### Minimum direct gaps for crystals of space group Cmmm that contain fluorine

We calculated the minimum direct gaps of 9 crystals of space group Cmmm that contain fluorine. The method was PBE, and the program was GPAW. The results are in the table. We did not relax the structures here. That had been done earlier with PBEsol. No calculation was needed for the mean atomic mass. The formula fixed it.

```
crystal	minimum direct gap (eV)	mean atomic mass (u)
AgSbF4	1.69	51
AgPF4	1.98	36
AgAsF4	1.94	43
Na2YTe2F	1.30	68
ZnCdF4	2.98	42
K2YTe2F	1.45	74
AgBiF4	1.54	65
RbKAl2F8	7.30	28
KAl2TlF8	5.89	37
```

Mean atomic mass and minimum direct gap tended to move in opposite directions. A higher mean atomic mass usually came with a smaller minimum direct gap. ZnCdF4 went against this. Its mean atomic mass was higher than that of AgPF4 (42 u against 36 u). Yet its minimum direct gap was larger: 2.98 eV against 1.98 eV. The minimum direct gap ranged from 1.30 eV for Na2YTe2F to 7.30 eV for RbKAl2F8. Among the crystals that contain potassium, 3 in all, the minimum direct gap averaged 4.88 eV. The remaining crystals averaged 1.91 eV.